This section turns to 8 crystals of space group P-3m1, whose volume per atom and density were computed with BLYP as implemented in SIESTA 5.4.2 and are listed in the table that follows. The mean atomic mass requires no calculation, since it is fixed by the chemical formula alone.

```
crystal     mean atomic mass (u)  volume per atom (Å³)  density (g/cm³)
Sc2AlN3                     26.5                10.867             4.05
Mg2ZnO3                     27.0                10.130             4.43
Sc2InN3                     41.1                12.514             5.46
AlInCu2O4                   41.6                12.827             5.39
GaInCu2O4                   47.0                13.527             5.76
W2MoO9                      50.6                14.415             5.83
Ba3MgNb2O9                  51.1                14.590             5.81
MgNb2Pb3O9                  65.0                13.968             7.73
```

There is a general tendency for the density to increase along with the mean atomic mass: a higher mean atomic mass usually goes together with a higher density. An exception can be seen in AlInCu2O4 compared with Sc2InN3, since AlInCu2O4 has a higher mean atomic mass (41.6 u as opposed to 41.1 u) but a lower density (5.39 g/cm³ as opposed to 5.46 g/cm³). The relation used here is that density equals mean atomic mass over volume per atom, with the result in g/cm³ obtained by multiplying by 1.6605 when mass is in u and volume in Å³. The highest density in the table is found for MgNb2Pb3O9, namely 7.73 g/cm³, and the lowest for Sc2AlN3, namely 4.05 g/cm³.